# Computed effective hole mass, density, mean nearest-neighbour distance and minimum direct gap of crystals of space group I-4m2

The effective hole mass, density, mean nearest-neighbour distance and minimum direct gap shown here for 14 crystals of space group I-4m2 come from PBE calculations run in VASP.

| crystal | hole mass (mₑ) | density (g/cm³) | mean nearest-neighbour distance (Å) | minimum direct gap (eV) |
|---|---|---|---|---|
| Ga5As4P | 0.069 | 4.88 | 2.461 | 0.40 |
| Ga3As2P | 0.092 | 4.75 | 2.443 | 0.58 |
| Al5BiSb4 | 0.127 | 4.48 | 2.710 | 0.85 |
| Si9Ge | 0.206 | 2.61 | 2.374 | 0.55 |
| B5SbAs2P2 | 0.263 | 4.64 | 2.057 | 0.36 |
| TaSi2SbO8 | 0.540 | 5.86 | 1.739 | 1.04 |
| La3Ti2N3O4 | 0.610 | 6.35 | 2.156 | 1.04 |
| TiSi4C5 | 0.624 | 3.31 | 1.913 | 1.04 |
| K5SrCaP3 | 0.636 | 2.08 | 3.278 | 0.46 |
| Cs5SrCaP3 | 0.670 | 3.75 | 3.467 | 0.31 |
| Li2TiPbO4 | 0.710 | 5.44 | 2.088 | 1.44 |
| La3Si2N3O4 | 1.072 | 6.66 | 2.105 | 1.88 |
| LuYV2O8 | 4.243 | 5.15 | 1.816 | 2.85 |
| ZrHfTiSiO8 | 4.500 | 5.57 | 1.794 | 3.66 |

The table shows a tendency for a larger minimum direct gap to go along with a smaller mean nearest-neighbour distance. One exception is Al5BiSb4: its minimum direct gap is larger than that of B5SbAs2P2 (0.85 eV against 0.36 eV), yet its mean nearest-neighbour distance is larger (2.710 Å against 2.057 Å). Of all entries, ZrHfTiSiO8 has the largest minimum direct gap, at 3.66 eV, and Cs5SrCaP3 the smallest, at 0.31 eV.